**Crystals of space group Pm: calculated minimum direct gaps**

For 11 crystals of space group Pm, the minimum direct gaps were determined by calculation. The method was r2SCAN and the code was VASP. The mean atomic mass is not a calculated quantity but follows directly from the chemical formula.

| crystal | minimum direct gap (eV) | mean atomic mass (u) |
|---|---|---|
| Sc3Al3Ga2N8 | 3.31 | 29.21 |
| GaAlN2 | 3.42 | 31.18 |
| MgZn3S4 | 2.96 | 43.59 |
| Li4Cd2GeSnS8 | 2.63 | 43.77 |
| YSc4In3N8 | 1.41 | 45.33 |
| MgZnCd2O4 | 0.94 | 47.31 |
| NaAuH2S2 | 1.46 | 47.68 |
| WGeO5 | 1.66 | 48.07 |
| Mg2BeCd2HgS6 | 2.08 | 56.28 |
| Ga2In2AsP3 | 0.65 | 67.12 |
| Zn2Pb6Se5S3 | 0.99 | 116.56 |

The minimum direct gap is largest for GaAlN2, at 3.42 eV, and smallest for Ga2In2AsP3, at 0.65 eV. In broad terms, the minimum direct gap tends to be smaller where the mean atomic mass is higher. Mg2BeCd2HgS6 and YSc4In3N8 run counter to this tendency. The mean atomic mass of Mg2BeCd2HgS6 (56.28 u) exceeds that of YSc4In3N8 (45.33 u), whereas the minimum direct gap of Mg2BeCd2HgS6 (2.08 eV) is larger than that of YSc4In3N8 (1.41 eV). Averaged over the 3 crystals that contain nitrogen, the minimum direct gap is 2.71 eV. For the other crystals the mean is 1.67 eV.